# Crystals of space group I4/mmm: density of states near the Fermi level, net spin moment per atom and degree of spin polarisation near the Fermi level

This section reports density of states near the Fermi level, net spin moment per atom and degree of spin polarisation near the Fermi level of 13 crystals of space group I4/mmm, computed with r2SCAN in VASP. Structures were taken from a prior relaxation with PBEsol. Unlike the other columns, the mean atomic mass is obtained from the formula and not computed.

```
crystal   DOS within 0.2 eV of the Fermi level (states/eV per atom)  mean atomic mass (u)  net moment per atom (μB)  degree of spin polarisation (%)
V2SeO2                                                        0.107                  42.6                      0.80                             99.9
Zr2VN3                                                        0.372                  45.9                      0.36                             41.5
Sr2RhO4                                                       0.298                  48.9                      0.16                             86.2
Co5Ni4                                                        0.916                  58.8                      1.29                             70.7
GdC2                                                          0.265                  60.4                      2.33                             10.1
CaCo2As2                                                      0.464                  61.6                      0.32                             14.6
CoCu8                                                         0.328                  63.0                      0.20                             10.0
SrCo2As2                                                      0.557                  71.1                      0.24                             21.5
BaMn2As2                                                      0.562                  79.4                      0.91                             19.6
BaCo2As2                                                      0.736                  81.0                      0.16                             33.0
NdPd2Si2                                                      0.638                  82.7                      0.65                              8.3
ZrFe2Sn2                                                      0.426                  88.1                      1.10                             26.0
MnAu2                                                         0.291                 149.6                      1.39                              6.5
```

Of the crystals listed, V2SeO2 has the highest degree of spin polarisation near the Fermi level, at 99.9 %, and MnAu2 the lowest, at 6.5 %. There is a tendency for the degree of spin polarisation near the Fermi level to be lower in crystals whose mean atomic mass is higher, with some exceptions. BaCo2As2 and GdC2 do not follow this tendency. BaCo2As2 has the higher mean atomic mass (81.0 u against 60.4 u), but its degree of spin polarisation near the Fermi level (33.0 %) is higher than that of GdC2 (10.1 %). Another case: with mean atomic mass values of 88.1 u for ZrFe2Sn2 and 63.0 u for CoCu8, ZrFe2Sn2 has the higher mean atomic mass, while its degree of spin polarisation near the Fermi level of 26.0 % is higher than the value of 10.0 % found for CoCu8. Going down the group with the other elements unchanged (CaCo2As2 14.6 %, SrCo2As2 21.5 %, BaCo2As2 33.0 %), the degree of spin polarisation near the Fermi level increases at each step.